Table of density of states near the Fermi level, Drude plasma energy and product of resistivity and mean free path for crystals of two elements

The table below lists the density of states near the Fermi level, Drude plasma energy and product of resistivity and mean free path of 8 crystals of two elements, calculated with PBEsol in GPAW.

```
crystal   structure  DOS within 0.2 eV of the Fermi level (states/eV per atom)  Drude plasma energy (eV)  resistivity × mean free path (×10⁻¹⁶ Ω m²)
PtRh3    Cu3Au type                                                      1.570                     9.230                                        3.37
Rh2Ir          Immm                                                      1.110                     8.418                                        4.35
WGe            Pmma                                                      0.934                     6.962                                        6.15
WMo3         P4/mmm                                                      0.560                     7.889                                        6.69
CoSi2      fluorite                                                      0.339                     6.419                                        9.28
NbPd3        I4/mmm                                                      0.465                     4.480                                       13.09
CaGa           Cmcm                                                      0.471                     4.288                                       17.87
NbGa3        I4/mmm                                                      0.156                     2.267                                       45.69
```

Of all the crystals listed, PtRh3 comes out with the highest density of states near the Fermi level (1.570 states/eV per atom), while NbGa3 has the lowest (0.156 states/eV per atom). Crystals with a larger product of resistivity and mean free path mostly have a lower density of states near the Fermi level. CaGa and CoSi2 go against this: CaGa has a product of resistivity and mean free path of 17.87 ×10⁻¹⁶ Ω m² and CoSi2 one of 9.28 ×10⁻¹⁶ Ω m², but the density of states near the Fermi level is 0.471 states/eV per atom for CaGa and 0.339 states/eV per atom for CoSi2, so that of CaGa is higher.